Below are 12 films that contain antimony. Their mean nearest-neighbour distance, work function and surface energy come from r2SCAN calculations carried out in the unnamed plane-wave code.

```
crystal           crystal structure    film  mean nearest-neighbour distance (Å)  work function (eV)  surface energy (J/m²)
InB3Sb2P2(11-20)                R3m   5.6 Å                                 2.11               5.116                    0.8
NiSbS(001)                    P2_13   8.8 Å                                 2.36               4.698                    0.5
MnRhSb(110)            half-Heusler   4.2 Å                                 2.50               4.258                    1.2
NiSb2(010)                     Pnnm  15.7 Å                                 2.51               4.596                    0.8
Cu3SbTe4(100)                 I-42m   9.0 Å                                 2.56               5.074                    0.5
Hf2AlPt2Sb(110)               I-42d   4.4 Å                                 2.58               4.149                    1.8
LaPd2Sb2(100)                P4/nmm   4.6 Å                                 2.74               4.330                    0.7
SrCu2Sb2(100)                P4/nmm   6.8 Å                                 2.75               4.136                    0.6
BaSrCa2Sb2O(100)               I4mm  12.0 Å                                 2.77               2.989                    1.0
PaSb2(100)                   P4/nmm  10.7 Å                                 3.07               4.226                    1.1
ThSb2(100)                   P4/nmm  10.9 Å                                 3.11               4.172                    1.1
SrCaSb(100)                  I4/mmm   7.2 Å                                 3.28               2.887                    0.7
```

- Among these crystals, InB3Sb2P2(11-20) has the smallest mean nearest-neighbour distance, 2.11 Å, while that of SrCaSb(100) is largest, 3.28 Å.
- The work function and the mean nearest-neighbour distance tend to move in opposite directions: a larger work function usually means a smaller mean nearest-neighbour distance.
- Cu3SbTe4(100) and MnRhSb(110) go against this tendency: Cu3SbTe4(100) has the larger work function (5.074 eV against 4.258 eV), yet its mean nearest-neighbour distance, 2.56 Å, is larger than that of MnRhSb(110), 2.50 Å.